Defect formation energy and maximum shift of a host atom across point defects in crystals that contain bismuth

The table below lists the defect formation energy and maximum shift of a host atom of 8 point defects in crystals that contain bismuth, all calculated with PBE+D3(BJ) in the unnamed code.

| crystal | crystal structure | defect | defect formation energy (eV) | max. shift of a host atom (Å) |
|---|---|---|---|---|
| Bi4Te3S3 | C2/m | S-on-Te antisite (3-fold site), cell of 30 atoms | -0.26 | 0.136 |
| BiSb5Te9 | Cm | Bi-on-Sb antisite (site 4 of 5), cell of 30 atoms | -0.25 | 0.077 |
| Bi3Sb3Te5Se4 | Cm | Te-on-Se antisite (next to 1 Bi and 2 Sb), cell of 30 atoms | 0.20 | 0.064 |
| ScBiTe2S | R3m | Te-on-Bi antisite (site 2 of 2), cell of 30 atoms | 0.90 | 0.088 |
| Bi2Te3 | R-3m | Bi vacancy, cell of 34 atoms | 1.97 | 0.142 |
| BiSb3Te5Se | Cm | Sb interstitial, cell of 31 atoms | 2.06 | 0.868 |
| InBi4SbTe9 | P1 | Bi vacancy (site 4 of 4), cell of 29 atoms | 2.08 | 0.508 |
| Bi3Se4 | R-3m | N interstitial, cell of 29 atoms | 2.26 | 0.610 |

The Sb interstitial in BiSb3Te5Se shows the largest maximum shift of a host atom in this set, 0.868 Å, and the Te-on-Se antisite in Bi3Sb3Te5Se4 the smallest, 0.064 Å. Sorting the table by maximum shift of a host atom shows the defect formation energy mostly rising with it, so crystals with a larger maximum shift of a host atom usually have a higher defect formation energy. The S-on-Te antisite in Bi4Te3S3 and the Te-on-Se antisite in Bi3Sb3Te5Se4 break the pattern: the S-on-Te antisite in Bi4Te3S3 has the larger maximum shift of a host atom of the two (0.136 Å versus 0.064 Å), and still its defect formation energy (-0.26 eV) is lower than that of the Te-on-Se antisite in Bi3Sb3Te5Se4 (0.20 eV).

The defects are neutral, and their energies refer to atoms exchanged with the pure elements.